Table of minimum direct gaps for 6 crystals of space group P-4m2 that contain arsenic. The calculations were done in GPAW 26.7.0 with rSCAN. All geometries had been relaxed with PBE before this step. The mean atomic mass doesn't depend on the calculations at all. It follows from the formula.

```
crystal  mean atomic mass (u)  minimum direct gap (eV)
AlInAs2                  72.9                     0.93
GaAlAs2                  61.6                     1.31
Al2AsP                   40.0                     1.83
Ga2AsP                   61.3                     1.30
Al2SbAs                  62.7                     1.03
In2AsP                   83.9                     0.29
```

Al2AsP comes out with the largest minimum direct gap, 1.83 eV. The smallest minimum direct gap belongs to In2AsP, at 0.29 eV. Minimum direct gap and mean atomic mass tend to move in opposite directions here: where the minimum direct gap is larger, the mean atomic mass is mostly lower.

Not every pair follows it. For GaAlAs2 the minimum direct gap is 1.31 eV and for Ga2AsP it is 1.30 eV, but the mean atomic mass of GaAlAs2 (61.6 u) is higher than that of Ga2AsP (61.3 u). In the series Al2AsP 1.83 eV, Ga2AsP 1.30 eV, In2AsP 0.29 eV, one element moves down its group and the minimum direct gap decreases at every step.